For 15 crystals that contain zinc, we calculated the effective hole masses with LDA in GPAW 26.7.0, and the results are collected below. The crystal structures were relaxed beforehand with PBE. The mean atomic mass was worked out from the formula of each crystal, not from the calculations.

```
crystal       structure  hole mass (mₑ)  mean atomic mass (u)
ZnCdSn2O6            R3            2.72                 51.12
ZrTiZn2O6           R-3            1.99                 36.58
ZnSnO3              R32            1.73                 46.42
Zn5BeO6            P31m            0.64                 35.99
ZnSiN2              R3m            0.55                 30.37
ZnBe3Se3S           R3m            0.39                 45.17
ZnS              P6_3mc            0.36                 48.72
BaZn4Pb7S12          Pm            0.36                 93.08
Mg4Zn4Te5Se3         Pm            0.35                 77.10
Zn3SeS2            P3m1            0.29                 56.54
Zn2TeS            P-4m2            0.19                 72.60
ZnCd4HgS6            Cm            0.19                 75.66
ZnTe           wurtzite            0.18                 96.49
ZnCd2Se2S         I-4m2            0.15                 80.03
ZnCdTe2            P3m1            0.12                108.25
```

The effective hole mass is largest for ZnCdSn2O6 and smallest for ZnCdTe2, at 2.72 mₑ and 0.12 mₑ respectively. Crystals with a higher mean atomic mass mostly show a smaller effective hole mass, with some exceptions. One exception is ZnCdSn2O6 against ZnSiN2: ZnCdSn2O6 has the higher mean atomic mass (51.12 u against 30.37 u), yet its effective hole mass is larger, at 2.72 mₑ compared with 0.55 mₑ. Another counter-example: although BaZn4Pb7S12 has a higher mean atomic mass than Zn2TeS (93.08 u and 72.60 u respectively), its effective hole mass is larger, at 0.36 mₑ compared with 0.19 mₑ. Averaged over the 4 entries that contain oxygen, the effective hole mass comes to 1.77 mₑ, against 0.28 mₑ for the remaining crystals. ZrTiZn2O6 and Zn5BeO6 have almost the same mean atomic mass (36.58 u and 35.99 u), but their effective hole mass differs clearly: 1.99 mₑ against 0.64 mₑ.